### Results for crystals of space group Cmmm: volume per atom and density

Below are 11 crystals of space group Cmmm. Their volume per atom and density come from PBEsol calculations run in VASP 6.6.1. Unlike the other columns, the mean atomic mass comes from the formula, not from the calculations.

```
crystal	volume per atom (Å³)	mean atomic mass (u)	density (g/cm³)
VCr	11.92	51.5	7.2
TiSi	14.10	38.0	4.5
WC	11.34	97.9	14.3
VMo	14.14	73.4	8.6
LaAl2Cu3	16.52	63.9	6.4
MgPb2Se3	30.81	112.6	6.1
TiW	15.64	115.9	12.3
OF2	13.89	18.0	2.2
TiSi3O8	8.47	21.7	4.2
VW	14.36	117.4	13.6
TaW	16.56	182.4	18.3
```

Crystals with a higher mean atomic mass mostly have a larger volume per atom as well, though not in every case. WC and TiSi go the other way. Although the mean atomic mass of WC is higher (97.9 u versus 38.0 u), its volume per atom of 11.34 Å³ is smaller than the 14.10 Å³ found for TiSi. VW and LaAl2Cu3 likewise do not follow the pattern. VW has a higher mean atomic mass than LaAl2Cu3 (117.4 u and 63.9 u), while its volume per atom is smaller, at 14.36 Å³ for VW and 16.52 Å³ for LaAl2Cu3. The largest volume per atom in the set belongs to MgPb2Se3 at 30.81 Å³, the smallest to TiSi3O8 at 8.47 Å³. Replacing one element by the next heavier one of its group raises the volume per atom each time: VCr 11.92 Å³, VMo 14.14 Å³, VW 14.36 Å³.